# Volume per atom, density and minimum direct gap for crystals of space group I4/m

Listed below are 10 crystals of space group I4/m with their volume per atom, density and minimum direct gap, all calculated with HSE06 in the unnamed code.

```
crystal,volume per atom (Å³),density (g/cm³),minimum direct gap (eV)
ScTaPb2O6,13.3,9.2,3.481
Ba4CaO5,19.7,5.7,3.521
Ba2AgSbO6,14.5,6.9,2.245
Ba4MgO5,18.7,5.8,3.674
Ba4CdO5,19.4,6.3,3.481
Sr5TeSe4,32.2,4.5,3.260
Ba4SrO5,20.3,5.9,3.470
CdSn4Se5,26.6,6.1,0.528
Sr2ZnWO6,12.5,6.9,4.805
Ga2Te5,32.6,5.7,1.690
```

Among all entries, Sr2ZnWO6 shows the largest minimum direct gap (4.805 eV) and CdSn4Se5 the smallest (0.528 eV). In general, a larger volume per atom goes with a smaller minimum direct gap in this table. For Ba4CaO5 (volume per atom 19.7 Å³, minimum direct gap 3.521 eV) and Ba2AgSbO6 (volume per atom 14.5 Å³, minimum direct gap 2.245 eV), the tendency fails: the larger volume per atom belongs to Ba4CaO5, yet its minimum direct gap is larger. Along the series Ba4MgO5 3.674 eV, Ba4CaO5 3.521 eV, Ba4SrO5 3.470 eV, only one element changes, moving down its group, and the minimum direct gap falls at each step. Averaged over the 7 crystals that contain oxygen, the minimum direct gap is 3.525 eV. For the rest, it is 1.826 eV.